For 18 films with (010) faces, the band gap, electron affinity and mean nearest-neighbour distance were calculated with PBEsol using VASP. The results are given in the table.

```
crystal           crystal structure                     film  band gap (eV)  electron affinity (eV)  mean nearest-neighbour distance (Å)
NaInI2(010)                       –  12 Å, Na at the surface           1.36                     2.8                                 3.17
CsPbBr3(010)                   Pnma                    9.1 Å           3.17                     2.7                                 2.96
Sr3As4(010)                    Fdd2                    8.9 Å           0.65                     2.7                                 2.75
BiSbSe3(010)                     Cc                   11.2 Å           0.86                     4.1                                 2.68
Bi3SbTe3S3(010)                  Cm                    4.2 Å           1.68                     3.5                                 2.60
ZnSb(010)                      Pbca                    7.7 Å           0.51                     4.0                                 2.57
GaIn4As4P(010)                 Imm2                    8.4 Å           0.76                     4.1                                 2.55
Sc2S3(010)                     C2/m                   21.9 Å           0.95                     4.4                                 2.51
MnSbS2Br(010)                  C2/m                    7.6 Å           0.70                     4.5                                 2.47
Al2In3As3P2(010)                 Cm                    6.2 Å           0.47                     4.8                                 2.44
AlIn2P3(010)                     Cc                   10.5 Å           1.48                     3.9                                 2.41
AlGa2As2P(010)                 Imm2                    5.9 Å           0.27                     5.1                                 2.39
Al3AsP2(010)                   Imm2                   11.8 Å           0.96                     4.5                                 2.36
AlGa2InP4(010)                   Cm                    5.9 Å           1.09                     4.5                                 2.35
ZrHfO4(010)                  P2_1/m                    7.2 Å           3.51                     2.3                                 2.01
HfTiO4(010)                P2_12_12                    7.6 Å           2.61                     3.9                                 1.91
TiO2(010)                    P2_1/c                    7.3 Å           1.88                     3.8                                 1.83
CaMgC2N4(010)                  C2/m                    5.2 Å           2.74                     1.7                                 1.47
```

For most pairs of crystals in the table, the one with the larger band gap has the smaller electron affinity. Compared with Sr3As4(010), AlGa2InP4(010) has a larger band gap (1.09 eV against 0.65 eV) and nevertheless a larger electron affinity (4.5 eV against 2.7 eV). The same deviation occurs for Al3AsP2(010) relative to ZnSb(010). The larger band gap belongs to Al3AsP2(010) (0.96 eV vs. 0.51 eV), but its electron affinity is larger (4.5 eV vs. 4.0 eV).